The table below lists the electron affinity and band gap of 7 sheets that contain tellurium. All values were calculated with optB88-vdW using CP2K. The crystal structures had been relaxed beforehand with PBE+D3(BJ).

```
crystal           form  electron affinity (eV)  band gap (eV)
MoTeS         2 layers                     5.2          0.875
MoTeSe    single layer                     3.8          1.337
CdMoTeO6  single layer                     5.0          3.276
As2Te3    single layer                     4.1          0.712
BiSbTe2S  single layer                     4.4          0.915
GaTe          2 layers                     3.6          0.983
GaInTeSe      2 layers                     4.5          0.821
```

When the entries are compared, no systematic connection is found between the electron affinity and the band gap. The band gap ranges from 0.712 eV for As2Te3 to 3.276 eV for CdMoTeO6. A mean band gap of 1.829 eV is obtained for the 3 crystals that contain molybdenum, as compared with 0.858 eV for the others.